**Band gaps of crystals of space group Cm**

Calculated band gaps of 8 crystals of space group Cm are given below. Method: r2SCAN+D3(BJ). Program: GPAW 26.7.0. The crystal structures were relaxed beforehand with r2SCAN. The column of mean atomic mass follows directly from each formula.

```
crystal     mean atomic mass (u)  band gap (eV)
Al3In3AsP5                    55            1.9
SiC                           20            2.4
In3AsP2                       80            0.7
AlInP2                        51            1.9
Ga3AsP2                       58            1.5
Al2InSb2As                    81            1.0
Al3AsP2                       36            2.2
B3AsP2                        28            1.2
```

As a tendency, band gap is smaller in crystals whose mean atomic mass is higher. Al3In3AsP5 and B3AsP2 depart from this. The mean atomic mass of Al3In3AsP5 is higher (55 u against 28 u), but its band gap is larger (1.9 eV against 1.2 eV).

The band gap of SiC, 2.4 eV, is the largest in the table. That of In3AsP2, 0.7 eV, is the smallest. The series B3AsP2 1.2 eV, Al3AsP2 2.2 eV, Ga3AsP2 1.5 eV, In3AsP2 0.7 eV replaces one element by the next below it in its group. The band gap rises at some steps and falls at others.